**A comparison of crystals of two elements by shortest interatomic distance and c/a ratio**

This table contains 7 crystals of two elements together with their shortest interatomic distance and c/a ratio. None of the values were taken from elsewhere, since I calculated all of them with LDA in the unnamed code.

| crystal | shortest distance (Å) | c/a |
|---|---|---|
| MoSi2 (I4/mmm) | 2.56 | 2.450 |
| WSi2 (I4/mmm) | 2.57 | 2.440 |
| CdSe (wurtzite) | 2.60 | 1.634 |
| ZnO (wurtzite) | 1.94 | 1.617 |
| AlN (wurtzite) | 1.88 | 1.600 |
| SiO2 (P3_221) | 1.61 | 1.102 |
| TiB2 (P6/mmm) | 1.73 | 1.055 |

I found the largest c/a ratio for MoSi2, at 2.450, while the smallest belongs to TiB2, at 1.055. Crystals with a larger c/a ratio mostly have a larger shortest interatomic distance as well, though this is a tendency and not a strict rule.

I noticed at least one case that does not fit. With 2.450, the c/a ratio of MoSi2 is larger than the 1.634 of CdSe, but the shortest interatomic distance of MoSi2 is smaller, at 2.56 Å against 2.60 Å. A similar c/a ratio does not mean a similar shortest interatomic distance here. CdSe and ZnO have c/a ratios of 1.634 and 1.617, but shortest interatomic distances of 2.60 Å and 1.94 Å. Averaged over the 3 crystals that contain silicon, the c/a ratio is 1.997. For the remaining crystals the average is 1.476.